Table of distance to the site's neighbours, change in volume per atom and substitution energy for cadmium-doped crystals

I used UPET with PET-OMat-S to calculate the distance to the site's neighbours, change in volume per atom and substitution energy of 14 cadmium-doped crystals. The table collects the results.

| crystal | crystal structure | defect | mean distance to neighbours (Å) | change in volume (%) | substitution energy (eV) |
|---|---|---|---|---|---|
| Hg3Te2S | P3m1 | Cd-doped, cell of 24 atoms | 2.84 | −0.136 | −0.6 |
| LaZnHg2 | Heusler | Cd-doped, cell of 32 atoms | 3.21 | 0.618 | −0.3 |
| InCuTe2 | I-42d | Cd-doped, cell of 32 atoms | 2.84 | −0.394 | 0.0 |
| AgInTe2 | I-42d | Cd-doped, cell of 32 atoms | 2.86 | −0.354 | 0.3 |
| AlIn2Sb3 | P3m1 | Cd-doped, cell of 24 atoms | 2.85 | 1.078 | 0.3 |
| GaInSb2 | P3m1 | Cd-doped, cell of 36 atoms | 2.80 | −0.367 | 0.3 |
| Al3InAs3P | Cm | Cd-doped, cell of 32 atoms | 2.63 | −0.025 | 0.6 |
| GaAs | wurtzite | Cd-doped, cell of 36 atoms | 2.61 | 1.063 | 0.8 |
| Al5Mo | R-3c | Cd-doped, cell of 36 atoms | 2.85 | 1.241 | 1.2 |
| AlIr | P3m1 | Cd-doped, −3% biaxial strain in the (0001) plane, cell of 32 atoms | 2.76 | 1.274 | 2.3 |
| EuY2Se4 | I-42d | Cd-doped, cell of 28 atoms | 3.12 | 0.882 | 3.3 |
| Na2TaO3 | C2/m | Cd-doped, cell of 36 atoms | 2.60 | 5.022 | 3.5 |
| Be2Al3GaO8 | Pm | Cd-doped, cell of 42 atoms | 2.13 | 3.337 | 6.9 |
| SrTiO3 | I4/mcm | Cd-doped, cell of 40 atoms | 2.17 | 3.341 | 9.8 |

In this table the largest change in volume per atom belongs to Cd-doped Na2TaO3, with 5.022 %, and the smallest change in volume per atom to Cd-doped InCuTe2, with −0.394 %. The change in volume per atom tends to grow with the substitution energy, with some exceptions. One deviation concerns Cd-doped AgInTe2 and Cd-doped LaZnHg2: with 0.3 eV against −0.3 eV, Cd-doped AgInTe2 has the higher substitution energy, yet its change in volume per atom, −0.354 %, is smaller than the 0.618 % of Cd-doped LaZnHg2. The 3 crystals that contain oxygen have a mean change in volume per atom of 3.900 %, the others one of 0.444 %.